**Crystals that contain cadmium: maximum zone-centre phonon frequency without LO shift, Debye temperature and shear modulus**

Collected here are 9 crystals that contain cadmium together with their maximum zone-centre phonon frequency without LO shift, Debye temperature and shear modulus, as calculated in SevenNet with SevenNet-0.

```
crystal      structure  max. phonon at Γ, no LO shift (cm⁻¹)  elastic Debye temperature (K)  shear modulus (GPa)
Li6Ga5Cd          P3m1                                 286.4                          137.0                  4.5
Cd2PbTe2Se        Imm2                                 143.8                          106.4                  6.3
Zn3CdSeS3          R3m                                 277.4                          270.3                 23.3
In2Cd3GeO8          Cm                                 685.2                          286.9                 27.4
Zn2CdCuO4           Pm                                 499.1                          298.3                 25.4
Mg3Zn2CdO6          Cm                                 557.9                          416.4                 37.5
ZnIn4CdO8        F-43m                                 587.3                          355.1                 42.4
Mg3Zn3Cd2O8         Cm                                 573.2                          362.8                 31.7
Cd6SeS5           P3m1                                 272.7                          179.3                 12.0
```

At 416.4 K, the Debye temperature of Mg3Zn2CdO6 is the highest in the table. At the other end stands Cd2PbTe2Se, whose Debye temperature of 106.4 K is the lowest. Crystals with a higher shear modulus tend to have a higher Debye temperature as well. Cd2PbTe2Se and Li6Ga5Cd provide a counterexample. The shear modulus of Cd2PbTe2Se is higher (6.3 GPa against 4.5 GPa), but the Debye temperature of Cd2PbTe2Se is lower (106.4 K against 137.0 K). The 5 crystals that contain oxygen have a mean Debye temperature of 343.9 K, against 173.2 K for the others.